Table of Debye temperature, Poisson's ratio and Young's modulus for crystals that contain mercury

I calculated the Debye temperature, Poisson's ratio and Young's modulus of 16 crystals that contain mercury with PET-OMat-S, using UPET 0.3.1, and the table lists the results.

```
crystal      structure  elastic Debye temperature (K)  Poisson's ratio  Young's modulus (GPa)
Hg2Re2O7         Fd-3m                            403            0.292                  215.9
Cr12CdHgGe2       Fm-3                            421            0.323                  202.0
LuHg         CsCl type                            175            0.311                   78.3
Zn5HgS6             Pm                            303            0.301                   77.6
LiHg         CsCl type                            203            0.171                   58.3
Zn2Hg2SeS3        P3m1                            217            0.323                   56.9
ZnCd2HgS4           Pc                            226            0.336                   53.9
Hg5SeS4             Cm                            166            0.344                   44.2
CuAgHgSiTe4        I-4                            174            0.329                   43.4
HgS           wurtzite                            167            0.356                   43.4
Mg2HgTe2S         P3m1                            184            0.334                   38.3
Cd2Hg3Te4Se         Cm                            146            0.322                   36.4
K3Zn2HgSb3         R32                            182            0.244                   35.0
BaHg         CsCl type                            135            0.259                   34.8
HgSe            P3_221                            110            0.215                   20.6
LiCuHgI4          P222                            114            0.298                   17.0
```

Knowing the Poisson's ratio of a crystal in this table tells little about its Young's modulus. I compared the 6 crystals that contain sulfur with the remainder. Their mean Poisson's ratio is 0.332, that of the others 0.276. The Poisson's ratio hardly differs between Cr12CdHgGe2 (0.323) and Cd2Hg3Te4Se (0.322), yet the Young's modulus does: 202.0 GPa against 36.4 GPa.

Calculations of this kind do not show whether all of these crystals can be made, and some of them exist only on paper.